## Calculated densities of states near the Fermi level for crystals of space group Pmn2_1

The densities of states near the Fermi level shown here for 14 crystals of space group Pmn2_1 were obtained by calculation, with r2SCAN+rVV10 as the method and VASP as the program. The crystal structures were relaxed beforehand with PBE. Unlike the other columns, the mean atomic mass needs no calculation beyond the chemical formula.

| crystal | mean atomic mass (u) | DOS within 0.2 eV of the Fermi level (states/eV per atom) |
|---|---|---|
| NiPt2Ge | 130.4 | 0.698 |
| HfPtGe2 | 129.7 | 0.357 |
| HfPtSi2 | 107.4 | 0.274 |
| CoPtB2 | 68.9 | 0.388 |
| AlCo2Sb | 66.7 | 0.684 |
| AlNi2Sb | 66.5 | 0.341 |
| Al2NiRu | 53.4 | 0.503 |
| ZrCoSi2 | 51.6 | 0.428 |
| ZrTiSi2 | 48.8 | 0.276 |
| TiNiSi2 | 40.7 | 0.317 |
| CoNiB2 | 34.8 | 0.429 |
| FeCoB2 | 34.1 | 0.446 |
| Ti2SiC | 34.0 | 0.365 |
| MnCoB2 | 33.9 | 0.373 |

No crystal in the table exceeds NiPt2Ge in density of states near the Fermi level, which reaches 0.698 states/eV per atom there, and none falls below HfPtSi2, at 0.274 states/eV per atom. The density of states near the Fermi level and the mean atomic mass do not appear to be connected in any evident way here. The mean density of states near the Fermi level is 0.332 states/eV per atom for the 5 crystals that contain silicon and 0.469 states/eV per atom for all the others. By density of states near the Fermi level alone, HfPtSi2 (0.274 states/eV per atom) and ZrTiSi2 (0.276 states/eV per atom) are hard to tell apart. Their mean atomic masses, 107.4 u and 48.8 u, are clearly different.